Crystals of space group Cm that contain arsenic compared by density and effective electron mass

For 11 crystals of space group Cm that contain arsenic, the table gives density and effective electron mass as calculated with r2SCAN in VASP 6.6.1. Unlike the other columns, the mean atomic mass comes from the formula, not from the calculations.

| crystal | density (g/cm³) | mean atomic mass (u) | electron mass (mₑ) |
|---|---|---|---|
| Ga5Sb4As | 5.488 | 91.1 | 0.02 |
| Al4In2Sb3As3 | 4.630 | 77.3 | 0.10 |
| Ga4In2As5P | 5.245 | 76.2 | 0.04 |
| Al2In4As3P3 | 4.575 | 69.2 | 0.09 |
| Al3Ga4As7 | 4.599 | 63.2 | 0.09 |
| Al2GaInSbAsP2 | 4.246 | 62.1 | 0.18 |
| AlGa3As3P | 4.614 | 61.5 | 0.11 |
| Ga3InAsP3 | 4.609 | 61.5 | 0.10 |
| AlGa4As3P2 | 4.527 | 59.3 | 0.32 |
| B2SbAs | 5.707 | 54.6 | 0.29 |
| Al5GaSbAs3P2 | 3.686 | 51.1 | 0.33 |

Al5GaSbAs3P2 shows the largest effective electron mass here (0.33 mₑ), Ga5Sb4As the smallest (0.02 mₑ). The mean atomic mass and the effective electron mass tend to move in opposite directions: a crystal whose mean atomic mass is higher usually has a smaller effective electron mass. Compare Al4In2Sb3As3 with Al2In4As3P3: Al4In2Sb3As3 has the higher mean atomic mass, 77.3 u against 69.2 u, and still its effective electron mass (0.10 mₑ) is larger than that of Al2In4As3P3 (0.09 mₑ). Calculations of this kind do not show whether all of these crystals can be made, and some of them exist only on paper.